**Crystals of four elements compared by formation energy, volume per atom and density**

We calculate the formation energy, volume per atom and density of 11 crystals of four elements. We use PBEsol and run the calculations in VASP. The table below shows the results. The mean atomic mass is not a calculated result. It follows from the formula alone.

```
crystal,structure,formation energy (eV/atom),volume per atom (Å³),density (g/cm³),mean atomic mass (u)
Ti2TaNbO8,Pm,-2.931,11.1,6.227,41.47
Y2Sc3GaN6,P3m1,-1.640,11.9,5.423,38.87
CoNiAsP,Pmm2,-0.421,12.7,7.315,55.88
CrRe2MoO12,P4mm,-1.694,13.1,5.655,44.52
Zr2TiSnO8,C222,-2.950,13.4,4.910,39.75
TiMoSi3Ge,Amm2,-0.476,14.0,5.961,50.12
Cu4AgPdSn2,R3m,-0.044,15.0,9.742,88.24
SrHfRu6Si4,P6/mmm,-0.442,15.7,8.701,82.07
Zn5Te2SeS2,R3m,-0.559,23.2,5.181,72.52
Cd2Hg6SeS7,Cm,-0.283,25.8,6.973,108.23
K2Hg2BiSb,P-6m2,-0.327,35.1,6.379,135.02
```

The mean atomic mass and the volume per atom tend to rise together. A higher mean atomic mass usually goes with a larger volume per atom. An exception is CoNiAsP against Zr2TiSnO8. Its mean atomic mass is higher (55.88 u against 39.75 u), yet its volume per atom is smaller (12.7 Å³ against 13.4 Å³). We see the same break with Cu4AgPdSn2 and Zn5Te2SeS2. For Cu4AgPdSn2, the mean atomic mass is 88.24 u and the volume per atom is 15.0 Å³. For Zn5Te2SeS2, the mean atomic mass is 72.52 u and the volume per atom is 23.2 Å³. So Cu4AgPdSn2 has the higher mean atomic mass, yet its volume per atom is smaller.